Below are minimum direct gaps of 18 crystals that contain sulfur. None of the values is measured. They were computed in GPAW with LDA. All crystal structures come from an earlier relaxation with PBEsol. Unlike the other columns, the mean atomic mass is taken from the formula.

```
crystal        structure  minimum direct gap (eV)  mean atomic mass (u)
Pb8Te7S             Pmmm                     0.43                 161.4
Pb2SeS              P2/m                     0.19                 131.4
Cd2HgS3            I-4m2                     0.33                  86.9
ZnHgS2            P6_3mc                     0.32                  82.5
In2HgS4           spinel                     0.61                  79.8
ZnCd3Se2S2          P3m1                     0.48                  78.1
Cd7HgS8               Cm                     0.71                  77.7
TiSnPb2S6           Amm2                     1.19                  77.3
Zn2TeS              P3m1                     0.17                  72.6
ZnCdSeS              R3m                     0.92                  72.2
MgZn5Te3S3          P3m1                     0.33                  69.2
Zn6Te2SeS3          P3m1                     0.22                  68.6
Zn4Se3S            P-4m2                     1.31                  66.3
Zn2CdSeS2           Imm2                     1.04                  64.4
Ca3Nb4Pb3S16        C2/m                     1.42                  62.6
AlCuTeS       I2_12_12_1                     0.70                  62.5
ZnGa2S4              I-4                     2.25                  47.6
K2S2ClO4F             Pm                     1.78                  26.1
```

For minimum direct gap, ZnGa2S4 leads with 2.25 eV. Zn2TeS comes last with 0.17 eV. Sorting by mean atomic mass roughly reverses the order by minimum direct gap. The crystals with a higher mean atomic mass mostly show a smaller minimum direct gap. Pb8Te7S and Zn2TeS form an exception. Pb8Te7S has a higher mean atomic mass (161.4 u against 72.6 u). Its minimum direct gap is larger all the same (0.43 eV against 0.17 eV). The 5 crystals that contain tellurium have a mean minimum direct gap of 0.37 eV. The others average 0.97 eV. The results do not establish that every crystal can be made. Some exist only on paper.